**Maximum atomic spin moment and maximum gap near the Fermi level of point defects in crystals that contain nitrogen from calculation**

All values of maximum atomic spin moment and maximum gap near the Fermi level in the table refer to 9 point defects in crystals that contain nitrogen and were computed with the unnamed plane-wave code at the r2SCAN level.

```json
[
  {"crystal": "Ga3InN4", "crystal structure": "P6_3mc", "defect": "Ga interstitial, cell of 49 atoms", "max. spin moment of an atom (μB)": 0.101, "max. gap near the Fermi level (eV)": 1.342},
  {"crystal": "ScInN2", "crystal structure": "Cm", "defect": "N interstitial, cell of 37 atoms", "max. spin moment of an atom (μB)": 0.190, "max. gap near the Fermi level (eV)": 0.674},
  {"crystal": "CuPN2", "crystal structure": "I-42d", "defect": "Ga-doped, cell of 32 atoms", "max. spin moment of an atom (μB)": 0.202, "max. gap near the Fermi level (eV)": 2.237},
  {"crystal": "Al3GaIn2N6", "crystal structure": "P3m1", "defect": "Si-doped, cell of 36 atoms", "max. spin moment of an atom (μB)": 0.229, "max. gap near the Fermi level (eV)": 0.722},
  {"crystal": "ScAlGa2In2N6", "crystal structure": "Cm", "defect": "C-doped, cell of 36 atoms", "max. spin moment of an atom (μB)": 0.364, "max. gap near the Fermi level (eV)": 0.797},
  {"crystal": "Zr3Hf3N8", "crystal structure": "Imm2", "defect": "Hf vacancy (6-fold site), cell of 27 atoms", "max. spin moment of an atom (μB)": 0.461, "max. gap near the Fermi level (eV)": 0.565},
  {"crystal": "ZnSiN2", "crystal structure": "Pna2_1", "defect": "Cu-doped, cell of 32 atoms", "max. spin moment of an atom (μB)": 0.563, "max. gap near the Fermi level (eV)": 2.809},
  {"crystal": "AlGaIn2N4", "crystal structure": "P3m1", "defect": "In vacancy (site 1 of 2), cell of 31 atoms", "max. spin moment of an atom (μB)": 0.650, "max. gap near the Fermi level (eV)": 0.512},
  {"crystal": "AlGa7N8", "crystal structure": "P3m1", "defect": "14.3% Mg", "max. spin moment of an atom (μB)": 0.687, "max. gap near the Fermi level (eV)": 1.675}
]
```

No systematic connection between the maximum atomic spin moment and the maximum gap near the Fermi level is apparent in these data.